## Crystals that contain rubidium and their calculated elastic constant C11, effective electron mass and electronic permittivity

For 10 crystals that contain rubidium we calculated the elastic constant C11, effective electron mass and electronic permittivity with PBEsol, using VASP, and the results are collected in the table below.

| crystal | structure | C11 (GPa) | electron mass (mₑ) | electronic relative permittivity |
|---|---|---|---|---|
| Rb2MgZnF6 | P4/mmm | 128.9 | 0.524 | 2.375 |
| RbF | rock salt | 61.4 | 0.465 | 2.143 |
| Rb2BaMgP2O8 | P-3m1 | 157.2 | 0.421 | 3.003 |
| RbCl | rock salt | 39.4 | 0.419 | 2.394 |
| RbLiTa2O6 | Fm-3m | 454.4 | 0.387 | 5.553 |
| Rb2TaNbO6 | Fm-3m | 412.0 | 0.384 | 6.303 |
| RbZnCl3 | P6_3/mmc | 33.9 | 0.376 | 3.078 |
| CsRbI2 | P-3m1 | 13.2 | 0.332 | 2.883 |
| CsRbMg2I3Br3 | P-6m2 | 22.2 | 0.286 | 3.412 |
| Rb2Ca2SbAs | P4mm | 42.6 | 0.222 | 6.154 |

The electronic permittivity is highest for Rb2TaNbO6 (6.303) and lowest for RbF (2.143). The effective electron mass and the electronic permittivity broadly move in opposite directions: a larger effective electron mass usually comes with a lower electronic permittivity. RbLiTa2O6 and CsRbI2 run against this tendency. Although the effective electron mass of RbLiTa2O6 is larger, 0.387 mₑ as against 0.332 mₑ, its electronic permittivity (5.553) is higher than that of CsRbI2 (2.883). Rb2TaNbO6 likewise breaks the pattern when set beside CsRbMg2I3Br3. With 0.384 mₑ, its effective electron mass is larger than the 0.286 mₑ of CsRbMg2I3Br3, but its electronic permittivity (6.303) is higher than that of CsRbMg2I3Br3 (3.412). The 3 crystals that contain oxygen have a mean electronic permittivity of 4.953, compared with 3.206 for the others.